For each of 8 crystals that contain nickel, the table gives the degree of spin polarisation near the Fermi level, maximum atomic spin moment, density of states near the Fermi level and Fermi velocity as calculated with rSCAN in GPAW.

| crystal | structure | degree of spin polarisation (%) | max. spin moment of an atom (μB) | DOS within 0.2 eV of the Fermi level (states/eV per atom) | mean Fermi velocity (×10⁵ m/s) |
|---|---|---|---|---|---|
| VNiSi | half-Heusler | 96 | 0.926 | 1.2 | 1.42 |
| NiMoSi | half-Heusler | 35 | 1.325 | 0.4 | 1.75 |
| NiRh2Sn | Heusler | 84 | 0.897 | 1.2 | 1.84 |
| NiO | zinc blende | 100 | 1.628 | 0.7 | 2.04 |
| NiO | CsCl type | 100 | 1.532 | 1.0 | 2.07 |
| Co3Ni | I4/mmm | 66 | 1.986 | 0.7 | 4.00 |
| NiReGe | half-Heusler | 14 | 1.906 | 0.5 | 4.10 |
| NiReBi | half-Heusler | 13 | 2.502 | 0.5 | 5.45 |

The maximum atomic spin moment ranges from 0.897 μB for NiRh2Sn to 2.502 μB for NiReBi. A higher Fermi velocity mostly goes with a larger maximum atomic spin moment in these crystals. An exception is NiRh2Sn: its Fermi velocity is higher than that of VNiSi (1.84 ×10⁵ m/s against 1.42 ×10⁵ m/s), yet its maximum atomic spin moment is smaller (0.897 μB against 0.926 μB).